Below, 7 crystals that contain selenium are listed together with their effective electron masses, which were obtained from SCAN calculations in GPAW. Before the values were calculated, the structures were relaxed with rev-vdW-DF2. The mean atomic mass is included for reference and follows from the formula rather than from the calculations.

```
crystal           mean atomic mass (u)  electron mass (mₑ)
Ge2SeS (P2_1/m)                     64               0.256
Ge3SnTeSe2S (Pm)                    82               0.255
Ge2SeS (Pmc2_1)                     64               0.239
GeSe (Pnma)                         76               0.231
GeSnSe2 (Pmn2_1)                    87               0.222
GeSnSe2 (P2_1/m)                    87               0.218
Ge3SnTe2Se2 (Pm)                    94               0.196
```

The effective electron mass ranges from 0.196 mₑ for Ge3SnTe2Se2 to 0.256 mₑ for Ge2SeS (P2_1/m). Where the effective electron mass is larger, the mean atomic mass is mostly lower. An exception is found in Ge3SnTeSe2S and Ge2SeS (Pmc2_1): the effective electron mass of Ge3SnTeSe2S is larger (0.255 mₑ against 0.239 mₑ), yet its mean atomic mass is higher (82 u against 64 u). The mean effective electron mass is 0.250 mₑ for the 3 crystals that contain sulfur and 0.217 mₑ for all others. Although Ge2SeS (P2_1/m) and Ge3SnTeSe2S have almost equal effective electron masses (0.256 mₑ and 0.255 mₑ), their mean atomic masses are clearly different, at 64 u and 82 u.